### Densities of crystals that contain scandium

For 9 crystals that contain scandium, we calculated the densities with PBEsol, using GPAW, and collect the results here. Mean atomic masses come from the chemical formulas, not from the calculations.

```
crystal,mean atomic mass (u),density (g/cm³)
LaYScTl9 (P3m1),176.02,11.44
Sc4Zn4Cd2PdPt (Cm),80.64,7.73
Sc2Sn2O7 (Fd-3m),39.94,5.69
KScSn2O6 (P4/mmm),41.75,5.46
ScSe (rock salt),61.96,5.25
ScZnCdCuS4 (I-4),51.82,4.09
CsScF4 (I-4m2),42.31,3.45
LiScSeS (P-6m2),40.73,3.12
NaLi6Sc (R-3m),13.70,1.03
```

The highest density in the table belongs to LaYScTl9 (11.44 g/cm³), the lowest to NaLi6Sc (1.03 g/cm³). Broadly, a higher density goes with a higher mean atomic mass in this set. Sc2Sn2O7 runs against this trend: its density is higher than that of ScZnCdCuS4 (5.69 g/cm³ against 4.09 g/cm³), yet its mean atomic mass, at 39.94 u, is lower than the 51.82 u of ScZnCdCuS4. More room per atom explains why ScZnCdCuS4 is less dense than Sc2Sn2O7 despite its heavier atoms. The volume per atom is 21.1 Å³ for ScZnCdCuS4 and 11.6 Å³ for Sc2Sn2O7.